The data set covers 11 point defects in crystals that contain selenium. For each of them the table gives the density of states near the Fermi level, maximum shift of a host atom and outward shift of the neighbours, calculated with r2SCAN+D3(BJ) in VASP 6.6.1.

| crystal | crystal structure | defect | DOS within 0.4 eV of the Fermi level (states/eV per atom) | max. shift of a host atom (Å) | mean outward shift of neighbours (Å) |
|---|---|---|---|---|---|
| Hf2TiSe6 | C2/m | Se vacancy (next to 1 Hf and 2 Ti), cell of 26 atoms | 0.37 | 0.4 | 0.356 |
| PtSeS | P3m1 | Pt vacancy (next to 6 S), cell of 35 atoms | 0.32 | 0.4 | 0.123 |
| ZrHfTe2Se2 | P-3m1 | Se vacancy, cell of 23 atoms | 0.45 | 0.1 | 0.101 |
| NbW2MoSe8 | P-6m2 | Nb-on-W antisite, cell of 36 atoms | 0.31 | 0.0 | 0.035 |
| PtTeSe | P3m1 | Te vacancy, cell of 26 atoms | 0.36 | 0.1 | 0.032 |
| NbSnSe4 | P-3m1 | Se vacancy (next to 3 Sn), cell of 23 atoms | 0.37 | 0.6 | -0.023 |
| TaWSe3S | P3m1 | S vacancy, cell of 23 atoms | 0.38 | 0.0 | -0.027 |
| NbMo3Se8 | Pmm2 | Se vacancy (site 3 of 4), cell of 23 atoms | 0.35 | 0.0 | -0.030 |
| HfTeSe | P3m1 | Se-on-Te antisite, cell of 27 atoms | 0.11 | 0.0 | -0.030 |
| TaWSe2S2 | P3m1 | S vacancy (next to 3 W), cell of 23 atoms | 0.38 | 0.0 | -0.036 |
| ZrPtTeSe3 | P3m1 | Pt vacancy, cell of 23 atoms | 0.27 | 0.8 | -0.120 |

In this table I see no clear relation between the density of states near the Fermi level and the outward shift of the neighbours. The outward shift of the neighbours is largest for the Se vacancy in Hf2TiSe6, at 0.356 Å, and smallest for the Pt vacancy in ZrPtTeSe3, at -0.120 Å.